Point defects in crystals that contain hydrogen: maximum shift of a host atom and outward shift of the neighbours

The following table gives calculated values of maximum shift of a host atom and outward shift of the neighbours for 14 point defects in crystals that contain hydrogen. All calculations used r2SCAN and were run in the unnamed plane-wave code.

| crystal | crystal structure | defect | max. shift of a host atom (Å) | mean outward shift of neighbours (Å) |
|---|---|---|---|---|
| MgH2 | rutile | H vacancy, cell of 47 atoms | 0.026 | 0.01 |
| HfH2 | I4/mmm | H vacancy, cell of 23 atoms | 0.040 | -0.03 |
| Cu2H | R-3m | H vacancy, cell of 35 atoms | 0.049 | -0.04 |
| ThCu2H2 | P6/mmm | Th vacancy, cell of 29 atoms | 0.070 | 0.06 |
| Rb3KH2F2 | I4/mmm | H vacancy, cell of 31 atoms | 0.101 | 0.06 |
| ZnH2O2 | – | H vacancy, sheet, cell of 34 atoms | 0.114 | 0.10 |
| Th2AlH4 | I4/mcm | Al vacancy, cell of 41 atoms | 0.139 | -0.02 |
| CsCaH3 | R-3m | Ca vacancy, −1% biaxial strain in the (111) plane, cell of 44 atoms | 0.151 | 0.09 |
| LiH3C3N3ClO3 | R3m | O vacancy, cell of 27 atoms | 0.215 | -0.21 |
| NaLi3H4 | Pm-3m | Li vacancy, cell of 31 atoms | 0.263 | 0.23 |
| MnHO2 | P2_1/c | H vacancy, cell of 31 atoms | 0.297 | 0.19 |
| LaH2 | fluorite | La vacancy, cell of 47 atoms | 0.306 | 0.31 |
| KLaZnH6 | P3m1 | La vacancy, cell of 53 atoms | 0.315 | 0.28 |
| AcH2 | fluorite | Ac vacancy, cell of 47 atoms | 0.323 | 0.32 |

In general, the larger the outward shift of the neighbours, the larger the maximum shift of a host atom, although the trend is not strict. The trend does not hold for every pair. The Th vacancy in ThCu2H2 has the larger outward shift of the neighbours (0.06 Å against -0.21 Å), yet its maximum shift of a host atom is smaller than that of the O vacancy in LiH3C3N3ClO3 (0.070 Å against 0.215 Å). At one end of the outward shift of the neighbours range stands the Ac vacancy in AcH2 with 0.32 Å. At the other end stands the O vacancy in LiH3C3N3ClO3 with -0.21 Å.